# Computed density of states near the Fermi level, degree of spin polarisation near the Fermi level and maximum atomic spin moment of crystals that contain iron

Using VASP with SCAN, the density of states near the Fermi level, degree of spin polarisation near the Fermi level and maximum atomic spin moment were calculated for 11 crystals that contain iron, and the table below presents them side by side. Before these calculations, the crystal structures had been relaxed with a different method, namely r2SCAN. While the other values are calculated, the mean atomic mass simply follows from the chemical formula of each crystal.

| crystal | structure | DOS within 0.2 eV of the Fermi level (states/eV per atom) | degree of spin polarisation (%) | max. spin moment of an atom (μB) | mean atomic mass (u) |
|---|---|---|---|---|---|
| LaAl2FeO6 | P4/mmm | 0.10 | 99 | 3.961 | 34.47 |
| FeRuBi2O6 | C2/m | 0.30 | 90 | 4.028 | 67.09 |
| FeCo2Pb | Heusler | 0.18 | 76 | 3.144 | 95.23 |
| Sr2TaFeO6 | P4/mmm | 0.14 | 67 | 3.999 | 50.80 |
| ZnFeCo2 | Heusler | 0.93 | 65 | 2.838 | 59.77 |
| NbFePb2O6 | P4/mmm | 0.12 | 62 | 4.083 | 65.91 |
| Ba2NbFeO6 | P4/mmm | 0.15 | 56 | 4.003 | 51.94 |
| InFeCo2 | Heusler | 0.76 | 54 | 3.000 | 72.13 |
| LiFeSb | P4/nmm | 0.48 | 30 | 2.856 | 61.52 |
| MnFeSb | P-62m | 0.68 | 17 | 3.680 | 77.51 |
| MnFeP | P-62m | 0.29 | 12 | 3.248 | 47.25 |

The table suggests that the maximum atomic spin moment runs against the density of states near the Fermi level, so that a higher density of states near the Fermi level generally goes along with a smaller maximum atomic spin moment. FeRuBi2O6 and LaAl2FeO6 run against this tendency. FeRuBi2O6 has the higher density of states near the Fermi level (0.30 states/eV per atom against 0.10 states/eV per atom), while its maximum atomic spin moment of 4.028 μB is larger than the 3.961 μB of LaAl2FeO6. NbFePb2O6 stands out with a maximum atomic spin moment of 4.083 μB, the largest in the table, while the maximum atomic spin moment of ZnFeCo2, at 2.838 μB, is the smallest.